# Band gap and ionisation energy computed for films with (010) faces

Calculated values of band gap and ionisation energy for 9 films with (010) faces follow. Method: PW91, program: SIESTA 5.4.2. The calculations used structures previously relaxed with PBEsol.

\begin{tabular}{lrrrr}
\hline
crystal & crystal structure & film & band gap (eV) & ionisation energy (eV) \\
\hline
PbCO3(010) & – & 8 Å, O at the surface & 3.52 & 6.61 \\
Si2N2O(010) & Cmc2\_1 & 11.0 Å & 3.14 & 6.60 \\
SiGeO4(010) & P2\_1/c & 8.7 Å & 2.82 & 8.37 \\
Ca2Ge2Te3Se3(010) & Cm & 4.8 Å & 1.31 & 4.95 \\
Li2NbSbO6(010) & Amm2 & 10.0 Å & 1.25 & 7.48 \\
GaInN2(010) & Cm & 5.0 Å & 0.68 & 5.26 \\
LiAsSe2(010) & Cc & 13.5 Å & 0.67 & 5.16 \\
Al2GaIn2As5(010) & Cm & 6.2 Å & 0.41 & 5.09 \\
Si7Sn(010) & Cmm2 & 19.0 Å, H-capped & 0.37 & 4.32 \\
\hline
\end{tabular}

Where the ionisation energy is higher, the band gap is usually larger too. Counterexample: SiGeO4(010), ionisation energy 8.37 eV, band gap 2.82 eV, against PbCO3(010), ionisation energy 6.61 eV, band gap 3.52 eV. The ionisation energy is higher for SiGeO4(010), the band gap smaller. Averaged over the 4 crystals that contain oxygen, the band gap is 2.68 eV. The remaining entries average 0.69 eV. The band gap ranges from 0.37 eV for Si7Sn(010) to 3.52 eV for PbCO3(010).